## Computed density of states near the Fermi level and net spin moment per atom of crystals that contain lead

Each row is one of 10 crystals that contain lead, and the columns give the density of states near the Fermi level and net spin moment per atom. The numbers are calculated, using PBEsol as implemented in VASP.

```json
[
  {"crystal": "TaRuPb2O6 (Pmm2)", "DOS within 0.2 eV of the Fermi level (states/eV per atom)": 0.297, "net moment per atom (μB)": 0.096},
  {"crystal": "ZnCoPb2S4 (P4/mmm)", "DOS within 0.2 eV of the Fermi level (states/eV per atom)": 0.566, "net moment per atom (μB)": 0.216},
  {"crystal": "SrRu2PbO6 (I-42m)", "DOS within 0.2 eV of the Fermi level (states/eV per atom)": 0.578, "net moment per atom (μB)": 0.294},
  {"crystal": "CoWPb2O6 (Fm-3m)", "DOS within 0.2 eV of the Fermi level (states/eV per atom)": 0.438, "net moment per atom (μB)": 0.300},
  {"crystal": "TaFePb2O6 (P4/mmm)", "DOS within 0.2 eV of the Fermi level (states/eV per atom)": 0.308, "net moment per atom (μB)": 0.373},
  {"crystal": "Co2Pt2GePb (P-6m2)", "DOS within 0.2 eV of the Fermi level (states/eV per atom)": 0.914, "net moment per atom (μB)": 0.474},
  {"crystal": "HfMnSi2Pb2 (C2/m)", "DOS within 0.2 eV of the Fermi level (states/eV per atom)": 0.625, "net moment per atom (μB)": 0.566},
  {"crystal": "CdFeIrPb (P4mm)", "DOS within 0.2 eV of the Fermi level (states/eV per atom)": 0.942, "net moment per atom (μB)": 0.644},
  {"crystal": "ErZnPb (half-Heusler)", "DOS within 0.2 eV of the Fermi level (states/eV per atom)": 2.340, "net moment per atom (μB)": 0.774},
  {"crystal": "CrPb2 (P6_222)", "DOS within 0.2 eV of the Fermi level (states/eV per atom)": 0.623, "net moment per atom (μB)": 1.362}
]
```

The density of states near the Fermi level is highest for ErZnPb (2.340 states/eV per atom) and lowest for TaRuPb2O6 (0.297 states/eV per atom). As a rough pattern, crystals with a higher density of states near the Fermi level also tend to have a larger net spin moment per atom, though not every pair follows it. Not every pair fits. For ZnCoPb2S4 the density of states near the Fermi level is 0.566 states/eV per atom and for TaFePb2O6 it is 0.308 states/eV per atom, so ZnCoPb2S4 is ahead there. Its net spin moment per atom, however, is smaller: 0.216 μB for ZnCoPb2S4, 0.373 μB for TaFePb2O6. Co2Pt2GePb and CrPb2 break the pattern too. Co2Pt2GePb has the higher density of states near the Fermi level of the two (0.914 states/eV per atom against 0.623 states/eV per atom), but its net spin moment per atom of 0.474 μB is smaller than the 1.362 μB of CrPb2.

These results say nothing about whether every crystal here can be made. Some are known only on paper.